## Calculated work function and density of states near the Fermi level of films that contain titanium

Listed: work function and density of states near the Fermi level of 11 films that contain titanium. All values were calculated with r2SCAN in the unnamed plane-wave code. Geometries: relaxed earlier with PBEsol.

\begin{tabular}{lrrrr}
\hline
crystal & crystal structure & film & work function (eV) & DOS within 0.2 eV of the Fermi level (states/eV per atom) \\
\hline
TiVO4(100) & P-42\_1m & 4.6 Å & 5.5 & 0.2 \\
Hf2TiNbC4(010) & C2/m & 6.4 Å & 3.4 & 0.4 \\
Hf2Ti2NbN5(010) & Imm2 & 6.6 Å & 2.4 & 0.4 \\
Ti2SiGe(010) & P2\_1/m & 9.1 Å & 4.0 & 0.5 \\
ZrTiSi2(100) & P2\_1/m & 15.4 Å & 3.5 & 0.5 \\
Ti2Si3Ge(100) & C2 & 4.2 Å & 4.3 & 0.5 \\
TiNbGe4(110) & F222 & 4.3 Å & 4.4 & 0.6 \\
TiIrSi2(100) & Pmn2\_1 & 5.9 Å & 4.7 & 0.6 \\
TiTaC(110) & Imma & 8.7 Å & 4.1 & 0.6 \\
ZrTiCoSi2(100) & I-4m2 & 3.8 Å & 3.7 & 0.9 \\
LaTiGe2(001) & Cmcm & 6.2 Å & 3.4 & 1.1 \\
\hline
\end{tabular}

Work function: maximum for TiVO4(100) (5.5 eV), minimum for Hf2Ti2NbN5(010) (2.4 eV). The work function does not follow the density of states near the Fermi level in any clear way here. A mean work function of 3.4 eV is found for the 3 crystals that contain niobium, against 4.2 eV for the rest.